**Record of band gaps for crystals that contain fluorine**

For 12 crystals that contain fluorine, the band gaps were calculated with r2SCAN+D4 using the unnamed plane-wave code. The results are tabulated below. Mean atomic mass was not a result of the runs. It was worked out from each formula.

| crystal | structure | mean atomic mass (u) | band gap (eV) |
|---|---|---|---|
| TlF | Pbcm | 112 | 3.5 |
| PbF2 | fluorite | 82 | 4.9 |
| TlCdF3 | cubic perovskite | 75 | 4.3 |
| RbCdF3 | cubic perovskite | 51 | 4.0 |
| TaF5 | C2/m | 46 | 6.3 |
| InF3 | R-3c | 43 | 5.2 |
| RbZnF3 | cubic perovskite | 42 | 4.7 |
| SnF4 | I4/mmm | 39 | 4.2 |
| RbCaF3 | cubic perovskite | 37 | 7.5 |
| KF | rock salt | 29 | 7.0 |
| ScF3 | R-3c | 25 | 7.3 |
| SiF4 | I-43m | 21 | 8.9 |

The table showed a tendency for the band gap to be smaller in crystals whose mean atomic mass was higher. PbF2 and SnF4 were one exception. Although PbF2 had the higher mean atomic mass (82 u, against 39 u for SnF4), its band gap of 4.9 eV was larger than the 4.2 eV of SnF4. The band gap was largest for SiF4 (8.9 eV) and smallest for TlF (3.5 eV).